Density and volume per atom of crystals of space group Fd-3m

The density and volume per atom given below for 19 crystals of space group Fd-3m come from calculations with PBE in VASP. The mean atomic mass is not a result of the calculations but follows directly from the formula.

| crystal | density (g/cm³) | volume per atom (Å³) | mean atomic mass (u) |
|---|---|---|---|
| Sb2Se3 | 3.9 | 40.8 | 96.09 |
| TmH | 7.2 | 19.7 | 84.97 |
| Nb2B5 | 4.7 | 12.1 | 34.27 |
| TaBe | 10.9 | 14.4 | 94.98 |
| LaScF2 | 3.6 | 25.4 | 55.47 |
| GaB | 5.2 | 12.8 | 40.27 |
| AgAu | 14.1 | 18.0 | 152.42 |
| Au | 11.2 | 29.3 | 196.97 |
| Sb2O3 | 5.1 | 18.9 | 58.30 |
| Zn2BF | 2.8 | 23.8 | 40.14 |
| Bi2P5 | 5.6 | 24.3 | 81.83 |
| TeF | 6.6 | 18.5 | 73.30 |
| KSbO3 | 4.6 | 15.0 | 41.77 |
| InSe | 6.4 | 24.9 | 96.90 |
| CsSe | 4.6 | 38.4 | 105.94 |
| SiO2 | 1.9 | 17.3 | 20.03 |
| GaMo | 8.9 | 15.4 | 82.84 |
| BiSe4 | 6.1 | 28.4 | 104.97 |
| Ca4PO | 1.7 | 33.2 | 34.55 |

- There is a general tendency for the density to be higher where the mean atomic mass is higher.
- A counterexample is CsSe, whose mean atomic mass (105.94 u) is higher than that of TeF (73.30 u) but whose density (4.6 g/cm³) is lower than the value for TeF (6.6 g/cm³).
- The lower density of CsSe compared with TeF comes from its larger volume per atom, 38.4 Å³ against 18.5 Å³. Since density is mean atomic mass over volume per atom, this more than makes up for the heavier atoms of CsSe.